### Computed lattice parameter a and maximum zone-centre phonon frequency without LO shift for a set of crystals of space group P6/mmm that contain gallium

The entries of the following table give the lattice parameter a and maximum zone-centre phonon frequency without LO shift of 9 crystals of space group P6/mmm that contain gallium, as computed with PET-OMat-S in UPET.

| crystal | a (Å) | max. phonon at Γ, no LO shift (cm⁻¹) |
|---|---|---|
| LaGa3Pd2 | 5.51 | 223.61 |
| BaGa2 | 4.46 | 179.17 |
| LaTiGa4 | 4.39 | 218.50 |
| VGa2 | 4.38 | 224.15 |
| TiGa2 | 4.37 | 219.62 |
| CaTiGa4 | 4.36 | 222.21 |
| BaTiGa4 | 4.31 | 228.52 |
| ThGa2 | 4.27 | 256.07 |
| SrTiGa4 | 4.23 | 252.01 |

The maximum zone-centre phonon frequency without LO shift and the lattice parameter a broadly move in opposite directions. Where the maximum zone-centre phonon frequency without LO shift is higher, the lattice parameter a is usually smaller. A counterexample is provided by LaGa3Pd2, whose maximum zone-centre phonon frequency without LO shift of 223.61 cm⁻¹ is higher than the 218.50 cm⁻¹ of LaTiGa4, while its lattice parameter a of 5.51 Å is larger than that of LaTiGa4, which is 4.39 Å. The two ends of the range in maximum zone-centre phonon frequency without LO shift are marked by ThGa2, with 256.07 cm⁻¹, and by BaGa2, with 179.17 cm⁻¹.